## Distance to the site's neighbours and change in volume per atom for point defects in crystals that contain indium

Each row holds one of 13 point defects in crystals that contain indium. The columns give the distance to the site's neighbours and change in volume per atom, calculated with PBEsol in GPAW.

\begin{tabular}{lrrrr}
\hline
crystal & crystal structure & defect & mean distance to neighbours (Å) & change in volume (\%) \\
\hline
Ga3InSbAs3 & Cm & 16.7\% C & 2.11 & -7.3 \\
AlGa4InAs6 & P3m1 & 4.17\% S & 2.51 & 0.4 \\
AlIn5As3P3 & P3m1 & Hg-doped, cell of 36 atoms & 2.54 & -0.2 \\
In2AsP & P-4m2 & 12.5\% Cd & 2.56 & -0.6 \\
Al3In2As5 & Imm2 & 20\% Ge & 2.58 & 0.7 \\
AlIn2SbAs2 & Imm2 & Sn-doped, cell of 30 atoms & 2.66 & 1.1 \\
InSb & zinc blende & Al-doped, cell of 32 atoms & 2.69 & -1.1 \\
InCuSe2 & I-42d & Sn-doped, cell of 32 atoms & 2.71 & 0.7 \\
GaIn2Te2Se & P3m1 & Si-doped, cell of 24 atoms & 2.78 & -0.3 \\
Ga4In2Au3 & P-3m1 & 25\% Zn & 2.87 & -1.8 \\
KIn6Au4 & P-6m2 & 16.7\% Cd & 2.88 & -0.5 \\
In2Ag & I4/mcm & 12.5\% Cd & 2.96 & 1.2 \\
InTe & I4/mcm & Sb-doped, cell of 32 atoms & 3.39 & -2.0 \\
\hline
\end{tabular}

Sb-doped InTe has the largest distance to the site's neighbours, with 3.39 Å. Ga3InSbAs3 with 16.7% C has the smallest, with 2.11 Å. Knowing the distance to the site's neighbours of a crystal here gives no clear hint about its change in volume per atom. The mean distance to the site's neighbours is 2.49 Å for the 6 crystals that contain arsenic. It is 2.90 Å for the remaining crystals.